### Lattice parameter a, formation energy, density and band gap of crystals with the cubic perovskite structure

We calculated the lattice parameter a, formation energy, density and band gap of 9 crystals with the cubic perovskite structure with r2SCAN+rVV10, using the unnamed code, and collected the results in the table.

| crystal | a (Å) | formation energy (eV/atom) | density (g/cm³) | band gap (eV) |
|---|---|---|---|---|
| YAlO3 | 3.6733 | −3.601 | 5.5 | 3.39 |
| SrTiO3 | 3.8970 | −3.532 | 5.1 | 2.27 |
| NaMgF3 | 3.8729 | −3.493 | 3.0 | 7.03 |
| PbZrO3 | 4.1485 | −2.712 | 8.1 | 2.84 |
| PbTiO3 | 3.9240 | −2.589 | 8.3 | 1.90 |
| TiSnO3 | 3.9055 | −2.425 | 6.0 | 1.25 |
| NbPbO3 | 4.0477 | −2.229 | 8.7 | 0.00 |
| AlInO3 | 3.6568 | −2.159 | 6.4 | 0.00 |
| AlGaO3 | 3.6145 | −1.755 | 5.1 | 0.00 |

Among these crystals, NaMgF3 has the lowest density (3.0 g/cm³) and NbPbO3 the highest (8.7 g/cm³). Where the lattice parameter a is larger, the density is usually higher too. Not every pair follows this. For SrTiO3 and AlInO3 the lattice parameter a is 3.8970 Å and 3.6568 Å, and the density is 5.1 g/cm³ and 6.4 g/cm³, so SrTiO3 has the larger lattice parameter a but the lower density. The 3 crystals that contain lead have a mean density of 8.4 g/cm³, the others one of 5.2 g/cm³.